### Crystals that contain nitrogen: band gaps

We run PBE+D3 calculations in SIESTA on 11 crystals that contain nitrogen and collect their band gaps in the table below. We don't relax the structures in these runs. That step uses PBEsol, a different method, and happens first. Unlike the other columns, the mean atomic mass follows from the formula rather than from the calculations.

```
crystal            mean atomic mass (u)  band gap (eV)
Ga4InN5 (R-3m)                     46.4          0.478
Al5In3N8 (P3m1)                    37.0          0.561
AlGaIn2N4 (I-4)                    47.8          1.150
Al5C3N (P6_3/mmc)                  20.5          1.408
AlGaInN3 (P2_1)                    42.3          1.862
Si3GeSn2N8 (Pm)                    36.2          2.057
Ge2N2O (Cmc2_1)                    37.9          2.638
GaAlN2 (Pmn2_1)                    31.2          3.049
Al2GaN3 (Cmc2_1)                   27.6          3.527
Si2GeN4 (P2_1/m)                   26.4          3.676
Si3N4 (P6_3/m)                     20.0          4.163
```

If we compare any two crystals, the one with the higher mean atomic mass most often has the smaller band gap. One exception shows up with Ge2N2O and Al5C3N: Ge2N2O has the higher mean atomic mass (37.9 u against 20.5 u), and still its band gap is larger, 2.638 eV against 1.408 eV. These calculations do not tell us whether all of these crystals can be made, and some of them exist only on paper.